# Calculated minimum direct gap and ionisation energy of films with (110) faces

Listed below are 12 films with (110) faces with their minimum direct gap and ionisation energy, calculated in SIESTA 5.4.2 at the AM05 level. The geometries had been relaxed with PBEsol before the present calculations.

| crystal | crystal structure | film | minimum direct gap (eV) | ionisation energy (eV) |
|---|---|---|---|---|
| YScN2(110) | P4/mmm | 4.7 Å | 0.24 | 2.463 |
| ScN(110) | rock salt | 6.3 Å | 1.03 | 3.026 |
| SiGe(110) | zinc blende | 17.6 Å, H-capped | 0.87 | 4.279 |
| Pb3Te2Se(110) | I4/mmm | 6.3 Å | 1.07 | 4.386 |
| Sn2SeS(110) | – | 8 Å, S at the surface | 0.79 | 4.420 |
| SnSe(110) | – | 8 Å, Se at the surface | 0.75 | 4.466 |
| NaC(110) | I4_1/acd | 9.5 Å | 3.44 | 4.584 |
| HfNF(110) | half-Heusler | 5.4 Å | 2.94 | 4.772 |
| SiC(110) | zinc blende | 6.2 Å, H-capped | 2.38 | 5.050 |
| Lu2Si2O7(110) | C2/m | 15.9 Å | 4.25 | 6.479 |
| LiAlH4(110) | P-43m | 11.3 Å | 3.77 | 6.872 |
| GeO2(110) | rutile | 12.5 Å | 1.37 | 7.724 |

Across the table, the minimum direct gap mostly increases with the ionisation energy. Compared with ScN(110), SnSe(110) has a higher ionisation energy (4.466 eV against 3.026 eV) but a minimum direct gap that is smaller (0.75 eV against 1.03 eV). This pair runs against the tendency. GeO2(110) shows the highest ionisation energy in the table, 7.724 eV. The lowest ionisation energy, 2.463 eV, belongs to YScN2(110).